# Calculated elastic constant C11 and density of crystals of space group Fm-3m

The table below lists the calculated elastic constant C11 and density of 6 crystals of space group Fm-3m, obtained with PBE+D3 in CP2K 2026.2. Unlike the other columns, the mean atomic mass comes from the chemical formula, not from the calculations.

```json
[
  {"crystal": "Cs2AgSbBr6", "C11 (GPa)": 44, "density (g/cm³)": 4.5, "mean atomic mass (u)": 97.49},
  {"crystal": "Li3Zn", "C11 (GPa)": 26, "density (g/cm³)": 2.3, "mean atomic mass (u)": 21.55},
  {"crystal": "Li3Ga", "C11 (GPa)": 35, "density (g/cm³)": 2.4, "mean atomic mass (u)": 22.64},
  {"crystal": "Cs2CaZnBr6", "C11 (GPa)": 44, "density (g/cm³)": 4.2, "mean atomic mass (u)": 85.07},
  {"crystal": "Li3Pb", "C11 (GPa)": 37, "density (g/cm³)": 5.2, "mean atomic mass (u)": 57.00},
  {"crystal": "Li3In", "C11 (GPa)": 32, "density (g/cm³)": 3.2, "mean atomic mass (u)": 33.91}
]
```

If the rows are compared pairwise, the one with the higher mean atomic mass usually also has the higher elastic constant C11. Compare Li3In with Li3Ga. With 33.91 u against 22.64 u, Li3In has the higher mean atomic mass, and still its elastic constant C11 is lower: 32 GPa against 35 GPa.